# Crystals of space group R-3m: minimum direct gap, density and volume per atom

Here are 16 crystals of space group R-3m. We calculated their minimum direct gap, density and volume per atom with r2SCAN, using VASP. Don't count the mean atomic mass as a result. It comes from the formula alone.

| crystal | minimum direct gap (eV) | mean atomic mass (u) | density (g/cm³) | volume per atom (Å³) |
|---|---|---|---|---|
| MgGeN2 | 3.5 | 31.2 | 5.5 | 9.40 |
| NaScF4 | 6.9 | 24.0 | 3.3 | 12.02 |
| Ba2MgB2O6 | 5.6 | 37.9 | 5.1 | 12.42 |
| Y6ScGaN8 | 1.3 | 47.5 | 5.8 | 13.59 |
| Y6ScInN8 | 1.3 | 50.3 | 6.0 | 14.00 |
| BaSnF6 | 6.0 | 46.3 | 5.1 | 15.09 |
| Rb2CdSeSO6 | 4.1 | 44.6 | 4.5 | 16.58 |
| LaCdPO | 1.7 | 74.6 | 6.1 | 20.42 |
| LiAsSe2 | 1.4 | 60.0 | 4.9 | 20.46 |
| ScCuS2 | 2.1 | 43.2 | 3.3 | 21.79 |
| NaYS2 | 3.5 | 44.0 | 3.2 | 22.59 |
| Ca2SeS | 3.4 | 47.8 | 3.2 | 24.69 |
| Cs2LiScCl6 | 4.3 | 53.0 | 3.2 | 27.73 |
| Pb5Se2S3 | 0.7 | 129.0 | 7.7 | 27.76 |
| LaCuS2 | 2.7 | 66.6 | 3.7 | 29.53 |
| In4Br7 | 2.7 | 92.6 | 4.2 | 36.20 |

For the volume per atom, the two ends are In4Br7 at 36.20 Å³ and MgGeN2 at 9.40 Å³. Now compare the mean atomic mass with the volume per atom. A higher mean atomic mass mostly comes with a larger volume per atom.

But look at Y6ScInN8 and ScCuS2. Y6ScInN8 has the higher mean atomic mass, 50.3 u against 43.2 u. Yet its volume per atom is smaller: 14.00 Å³ against 21.79 Å³. Another exception is LaCdPO and Ca2SeS. Of the two, LaCdPO has the higher mean atomic mass, 74.6 u to 47.8 u. Yet the volume per atom of LaCdPO is smaller, 20.42 Å³ to 24.69 Å³. The mean atomic mass of Y6ScGaN8 is 47.5 u. For Ca2SeS it's 47.8 u. Almost the same. But the volume per atom is 13.59 Å³ for one and 24.69 Å³ for the other. Mean volume per atom: 12.33 Å³ for the 3 crystals that contain nitrogen, 22.10 Å³ for the others.